**Computed lattice parameter b and lattice parameter a for crystals of space group P2/m that contain palladium**

This table gives the lattice parameter b and lattice parameter a of 8 crystals of space group P2/m that contain palladium. All values were calculated with EAM using LAMMPS 22 Jul 2025.

| crystal | b (Å) | a (Å) |
|---|---|---|
| FeCo2Pd | 2.6098 | 4.48 |
| Ni2PdPt | 2.6401 | 4.49 |
| CoNi2Pd | 2.5957 | 4.45 |
| AuPd | 2.8252 | 4.87 |
| Co2Ni4PdPt | 2.5779 | 4.42 |
| FeNiPdPt | 2.6638 | 4.47 |
| Fe3Ni4Pd3Pt2 | 3.6563 | 5.25 |
| FeCoPd2 | 2.6653 | 4.57 |

I obtain the largest lattice parameter a for Fe3Ni4Pd3Pt2, with 5.25 Å, and the smallest for Co2Ni4PdPt, with 4.42 Å. As a rule, though with some exceptions, I find a larger lattice parameter b for crystals whose lattice parameter a is larger. The tendency does not hold for FeCo2Pd and FeNiPdPt. The lattice parameter a of FeCo2Pd is larger (4.48 Å, against 4.47 Å for FeNiPdPt). Its lattice parameter b is smaller (2.6098 Å, against 2.6638 Å). Of the crystals in the table, 4 contain cobalt. Their mean lattice parameter a is 4.48 Å, while that of the others is 4.77 Å.